# Films with (0001) faces: net spin moment per atom and work function

So we have 8 films with (0001) faces. For each, the table shows the net spin moment per atom and work function, calculated with PBE. The code was CP2K 2026.2. The geometries here were relaxed with PBEsol first. These calculations used them as they were.

\begin{tabular}{lrrrr}
\hline
crystal & crystal structure & film & net moment per atom (μB) & work function (eV) \\
\hline
Zr3Ti2(0001) & – & 13 Å, Ti at the surface & 0.3 & 3.92 \\
Mn3Sn(0001) & P6\_3/mmc & 4.2 Å & 2.3 & 4.10 \\
TiOF(0001) & R-3m & 5.8 Å & 0.3 & 4.19 \\
VWSi4(0001) & – & 9 Å, V at the surface & 0.2 & 4.33 \\
Fe6SiSn(0001) & – & 8 Å, Si at the surface & 1.8 & 4.50 \\
Fe3Sn(0001) & – & 8 Å, Sn at the surface & 1.8 & 4.51 \\
GaFe6Sn(0001) & – & 8 Å, Ga at the surface & 1.8 & 4.64 \\
LiFe6Ge4(0001) & R-3m & 6.4 Å & 1.1 & 4.90 \\
\hline
\end{tabular}

Sort by the net spin moment per atom and look at the work function. It jumps around. No clear relation. Which crystal has the largest net spin moment per atom? That's Mn3Sn(0001), at 2.3 μB. The smallest belongs to VWSi4(0001), at 0.2 μB. There are 4 crystals here that contain tin. On average their net spin moment per atom is 1.9 μB, against 0.5 μB for the remaining ones.